## Crystals of space group P3m1 that contain oxygen: effective electron mass, volume per atom and band gap

Each row is one of 8 crystals of space group P3m1 that contain oxygen. The columns give effective electron mass, volume per atom and band gap. Every value was calculated with PBE, using VASP 6.6.1.

```
crystal       electron mass (mₑ)  volume per atom (Å³)  band gap (eV)
Zn3GeO4                    0.237                  13.4            0.6
Rb2Al2BiSbO7               0.759                  19.3            3.3
LaLu2AlO6                  0.486                  12.9            2.9
La3ScO6                    1.553                  15.3            3.4
MgGeO2                     0.670                  15.5            1.4
Zn2GeO3                    0.275                  13.7            0.7
La2LuAlO6                  0.573                  14.2            2.5
ScBiO3                     0.315                  13.8            1.3
```

The trend is positive. A larger band gap usually comes with a larger effective electron mass. Compare LaLu2AlO6 with MgGeO2. The band gap of LaLu2AlO6 is larger, at 2.9 eV against 1.4 eV. The effective electron mass of LaLu2AlO6 is smaller, at 0.486 mₑ against 0.670 mₑ. This breaks the trend. PBE usually gives volumes slightly larger than measured. Densities therefore come out slightly too low.